I calculated the maximum instantaneous d-shell moment and Sommerfeld coefficient of 11 crystals that contain zirconium with PBEsol+DMFT, using w2dynamics 1.1.5 on the bands of Quantum ESPRESSO 7.5, and the values are collected in the table below. All structures had been relaxed with r2SCAN first, and I used them as they were. The DMFT results are for the paramagnetic state at 600 K.

```
crystal,max. instantaneous moment of a d shell (μB),Sommerfeld coefficient γ (mJ/(K²·mol of atoms))
ZrTiSi4 (Amm2),1.6,0.522
ZrTiCN (R3m),1.5,0.792
ZrHf2NbN4 (P4/mmm),1.6,0.869
BaSrZrNbO6 (F-43m),1.5,0.879
ZrNbN2 (P4/mmm),1.6,1.152
Zr2VC3 (P-3m1),1.7,1.291
Zr3MoSi2 (Fmm2),1.8,1.625
ZrNi4Cu (F-43m),1.0,2.100
ZrTi2C (Cmmm),1.6,2.443
Zr6Ga2Ni (P-62m),1.1,2.736
K2ZrRuO6 (Fm-3m),2.0,3.067
```

I looked for a trend between Sommerfeld coefficient and maximum instantaneous d-shell moment, but the values look scattered.